**Minimum optical phonon frequency, lattice parameter a and elastic constant C44 calculated for crystals of space group P-6m2 that contain nitrogen**

We calculated the minimum optical phonon frequency, lattice parameter a and elastic constant C44 of 9 crystals of space group P-6m2 that contain nitrogen with PBE in VASP 6.6.1. The table gives the values.

| crystal | min. optical phonon at Γ (cm⁻¹) | a (Å) | C44 (GPa) |
|---|---|---|---|
| TaVN2 | 218.2 | 2.87 | 228 |
| VWN2 | 202.3 | 2.83 | 184 |
| Ti2NCl | 200.8 | 2.99 | 97 |
| Nb3CN2 | 153.3 | 2.99 | 157 |
| Zr2TaNbN4 | 91.2 | 3.07 | 129 |
| Ta2Nb3N5 | 89.4 | 2.96 | 223 |
| ScV2BrN2 | 60.5 | 3.12 | 32 |
| Zr3MoN4 | 29.7 | 3.11 | 82 |
| YAlN2 | −354.6 | 3.75 | 115 |

Across the table, the lattice parameter a was generally smaller for crystals whose minimum optical phonon frequency was higher. Ti2NCl did not follow this tendency. Its minimum optical phonon frequency was higher than that of Ta2Nb3N5 (200.8 cm⁻¹ against 89.4 cm⁻¹), yet its lattice parameter a was larger, at 2.99 Å against 2.96 Å. TaVN2 gave the highest minimum optical phonon frequency of all the crystals listed (218.2 cm⁻¹), and YAlN2 gave the lowest minimum optical phonon frequency (−354.6 cm⁻¹). Negative entries in the phonon table stood for imaginary frequencies, and where they appeared, the structure was judged not to be stable in this form.